For 10 crystals of space group P-3m1, we collect here the maximum atomic spin moment, formation energy, density of states near the Fermi level and degree of spin polarisation near the Fermi level as calculated with PBEsol using GPAW 26.7.0.

| crystal | max. spin moment of an atom (μB) | formation energy (eV/atom) | DOS within 0.2 eV of the Fermi level (states/eV per atom) | degree of spin polarisation (%) |
|---|---|---|---|---|
| Co2W | 1.245 | 0.2889 | 1.345 | 39.22 |
| Ni5Pt | 0.718 | 0.0484 | 1.612 | 76.96 |
| CrPtSb2 | 2.860 | −0.1512 | 0.612 | 6.02 |
| CoCu | 1.627 | 0.0621 | 0.563 | 41.24 |
| Sr2VSnS6 | 1.042 | −1.1025 | 0.353 | 94.06 |
| Fe3Co2Pt | 2.736 | −0.0028 | 1.058 | 72.70 |
| Ba2VGeS6 | 1.004 | −1.2101 | 0.361 | 97.63 |
| Co2Pd | 1.789 | 0.0849 | 0.827 | 58.76 |
| Mn3FeTe4 | 3.342 | −0.0027 | 0.779 | 10.93 |
| Sr2TiMnTe6 | 3.017 | −0.7774 | 0.580 | 13.84 |

At one end of the range sits Co2W, with a formation energy of 0.2889 eV/atom. At the other end is Ba2VGeS6, with −1.2101 eV/atom. Looking down the table, the crystals with a higher formation energy mostly show a higher density of states near the Fermi level as well. Not every crystal follows this pattern. Compare CoCu and Fe3Co2Pt, whose formation energy values are 0.0621 eV/atom and −0.0028 eV/atom, respectively. Although the formation energy of CoCu is higher, its density of states near the Fermi level (0.563 states/eV per atom) is lower than that of Fe3Co2Pt (1.058 states/eV per atom). Co2Pd and Ni5Pt also go against the tendency. With 0.0849 eV/atom, Co2Pd has the higher formation energy of the two (Ni5Pt: 0.0484 eV/atom), but its density of states near the Fermi level of 0.827 states/eV per atom is lower than the 1.612 states/eV per atom found for Ni5Pt. The mean formation energy is 0.1083 eV/atom among the 4 crystals that contain cobalt and −0.5326 eV/atom among the rest.